## How films with (0001) faces differ in density of states near the Fermi level and mean nearest-neighbour distance

Here are 8 films with (0001) faces, with their density of states near the Fermi level and mean nearest-neighbour distance as calculated with PBE using ABINIT.

| crystal | crystal structure | film | DOS within 0.2 eV of the Fermi level (states/eV per atom) | mean nearest-neighbour distance (Å) |
|---|---|---|---|---|
| LiAg2(0001) | P-3m1 | 6.8 Å | 0.32 | 2.7330 |
| K(0001) | – | 8 Å, K at the surface | 0.77 | 4.6749 |
| Ru(0001) | hcp | 4.3 Å | 1.41 | 2.5334 |
| Na(0001) | – | 8 Å, Na at the surface | 0.81 | 3.6141 |
| Rb(0001) | – | 8 Å, Rb at the surface | 0.77 | 4.6749 |
| Cs(0001) | – | 8 Å, Cs at the surface | 1.25 | 4.6749 |
| Ag(0001) | P6_3/mmc | 7.2 Å | 0.30 | 2.9217 |
| Ti(0001) | hcp | 11.6 Å | 1.51 | 2.7820 |

As for density of states near the Fermi level and mean nearest-neighbour distance, the table gives no sign that one tracks the other.